# Values of band gap and lattice parameter c in crystals of space group P6_3mc that contain sulfur

The band gap and lattice parameter c in this table rest on calculations with rVV10 in the unnamed code and cover 6 crystals of space group P6_3mc that contain sulfur.

```
crystal  band gap (eV)   c (Å)
PtS2               0.7  10.563
ZrS2               0.9  11.784
VS2                0.0  11.822
MoS2               0.0  12.059
SnS2               0.8  11.718
WS2                0.0  12.107
```

At 12.107 Å, the lattice parameter c of WS2 is the largest in the table. The smallest lattice parameter c belongs to PtS2, with 10.563 Å. Crystals with a larger lattice parameter c tend to have a smaller band gap, though not in every case. One exception involves ZrS2 and PtS2. The lattice parameter c of ZrS2 (11.784 Å) exceeds that of PtS2 (10.563 Å), while its band gap (0.9 eV) is larger than that of PtS2 (0.7 eV). With lattice parameters c of 11.784 Å and 11.822 Å, ZrS2 and VS2 are close in lattice parameter c. Their band gaps, 0.9 eV and 0.0 eV, are not.